The table below lists the density and mean nearest-neighbour distance of 11 crystals of space group Cm that contain oxygen, as calculated with SevenNet-0 in SevenNet. Unlike the other columns, the mean atomic mass is obtained directly from the composition.

| crystal | density (g/cm³) | mean nearest-neighbour distance (Å) | mean atomic mass (u) |
|---|---|---|---|
| Mg5CuO6 | 3.419 | 2.0294 | 23.4 |
| LaSc5Al2O12 | 4.239 | 1.9327 | 30.5 |
| Ge4SN4O | 4.365 | 1.8612 | 39.5 |
| MgZn4O5 | 4.903 | 1.9978 | 36.6 |
| ScGa3O6 | 5.281 | 1.9297 | 35.0 |
| MgCd2O3 | 5.360 | 2.0910 | 49.5 |
| MgCd3O4 | 5.605 | 2.1131 | 53.2 |
| MgIn2Cd2SiO8 | 5.725 | 1.9770 | 45.3 |
| ZrHf2TiO8 | 6.256 | 2.0217 | 52.0 |
| Lu2HfSiO7 | 7.112 | 1.8543 | 60.8 |
| Zr2TiPb3O9 | 7.633 | 2.0890 | 66.4 |

The mean atomic masses and mean nearest-neighbour distances in the table show no consistent connection. The smallest mean nearest-neighbour distance was calculated for Lu2HfSiO7, 1.8543 Å, whereas MgCd3O4 reaches the largest mean nearest-neighbour distance in the set, 2.1131 Å.